## Crystals of space group Cmmm and their maximum zone-centre phonon frequency without LO shift, Fermi velocity and mean nearest-neighbour distance

The calculations cover 6 crystals of space group Cmmm. They were run with WC in SIESTA 5.4.2. The table collects the resulting maximum zone-centre phonon frequency without LO shift, Fermi velocity and mean nearest-neighbour distance.

```
crystal  max. phonon at Γ, no LO shift (cm⁻¹)  mean Fermi velocity (×10⁵ m/s)  mean nearest-neighbour distance (Å)
WMo                                     253.9                             7.8                                2.726
Ta3Nb                                   164.9                             4.6                                2.842
ZrSi                                    329.6                             4.6                                2.735
In3Pb                                   107.3                            11.2                                3.277
NbSi                                    406.9                             7.0                                2.590
HfSi                                    317.9                             5.1                                2.713
```

Look at the mean nearest-neighbour distance and the maximum zone-centre phonon frequency without LO shift side by side. Where the mean nearest-neighbour distance is larger, the maximum zone-centre phonon frequency without LO shift is mostly lower. ZrSi and WMo do not fit the tendency. ZrSi has a larger mean nearest-neighbour distance (2.735 Å, against 2.726 Å for WMo). Its maximum zone-centre phonon frequency without LO shift is higher all the same (329.6 cm⁻¹, against 253.9 cm⁻¹).